### Computed values for gallium-doped crystals that contain tin: substitution energy and distance to the site's neighbours

Below are the substitution energy and distance to the site's neighbours of 8 gallium-doped crystals that contain tin. None of these numbers comes from experiment. They were all calculated in UPET at the PET-OMAD-S level.

| crystal | crystal structure | defect | substitution energy (eV) | mean distance to neighbours (Å) |
|---|---|---|---|---|
| Ge3Sn | Fmm2 | Ga-doped, cell of 32 atoms | −0.13 | 2.4699 |
| Si3Ge4Sn | I2_12_12_1 | Ga-doped, cell of 32 atoms | −0.07 | 2.4195 |
| MgSnAsP | I2_12_12_1 | Ga-doped, cell of 32 atoms | 0.00 | 2.4135 |
| HfSiSn2O8 | Cmm2 | Ga-doped, cell of 48 atoms | 0.67 | 2.0264 |
| Mg4SiSnO8 | F-43m | Ga-doped, cell of 28 atoms | 3.37 | 2.0479 |
| Ge11Sn5 | Pmm2 | Ga-doped, cell of 32 atoms | −0.09 | 2.4653 |
| Si3Sn | P2_1/m | Ga-doped, cell of 32 atoms | −0.54 | 2.5060 |
| Ge3SnC4 | Pm | Ga-doped, cell of 32 atoms | −0.06 | 2.0428 |

Which crystal has the highest substitution energy? It is Ga-doped Mg4SiSnO8, at 3.37 eV. The lowest belongs to Ga-doped Si3Sn, at −0.54 eV. Now compare substitution energy and distance to the site's neighbours. Crystals with a higher substitution energy mostly have a smaller distance to the site's neighbours. This is a tendency, not a strict rule. The trend does not hold for every pair. Compare Ga-doped MgSnAsP with Ga-doped Ge3SnC4. The substitution energy of Ga-doped MgSnAsP is 0.00 eV, that of Ga-doped Ge3SnC4 is −0.06 eV. But the distance to the site's neighbours of Ga-doped MgSnAsP is larger, at 2.4135 Å against 2.0428 Å.

The defects are neutral. Their energies are for atoms exchanged with the pure elements.